**Density and volume per atom computed for crystals that contain titanium**

For 10 crystals that contain titanium, the table reports density and volume per atom as obtained from calculations with SevenNet-l3i5. These calculations were carried out in SevenNet. Unlike the other columns, the mean atomic mass comes from the formula alone.

| crystal | density (g/cm³) | volume per atom (Å³) | mean atomic mass (u) |
|---|---|---|---|
| TiW (CsCl type) | 12.07 | 15.939 | 115.85 |
| TiTa2NbCo8 (P3m1) | 10.72 | 12.579 | 81.18 |
| Hf2TiGeO8 (Pmm2) | 7.71 | 10.866 | 50.46 |
| ZrHf2TiO8 (P2/m) | 6.99 | 12.359 | 52.01 |
| TiGa3 (I4/mmm) | 6.69 | 15.947 | 64.26 |
| Ba2SrTi3O9 (Pm) | 5.47 | 13.151 | 43.32 |
| ZrTi3O8 (Cmmm) | 5.06 | 9.918 | 30.23 |
| Ti5Si3 (P6_3/mcm) | 4.33 | 15.503 | 40.45 |
| TiVSi (half-Heusler) | 4.00 | 17.553 | 42.30 |
| TiNbS4 (Cmmm) | 3.67 | 20.304 | 44.84 |

In most cases, a higher mean atomic mass goes with a higher density. The trend does not hold for TiNbS4 relative to ZrTi3O8. The mean atomic mass is higher for TiNbS4 (44.84 u) than for ZrTi3O8 (30.23 u). The density of TiNbS4 (3.67 g/cm³) is nonetheless lower than that of ZrTi3O8 (5.06 g/cm³).

Density equals mean atomic mass divided by volume per atom. For TiNbS4 the volume per atom is 20.304 Å³, compared with 9.918 Å³ for ZrTi3O8. This larger volume outweighs the heavier atoms of TiNbS4. TiNbS4 is therefore the less dense crystal. Across the table, the density is highest for TiW and lowest for TiNbS4. The two values are 12.07 g/cm³ and 3.67 g/cm³.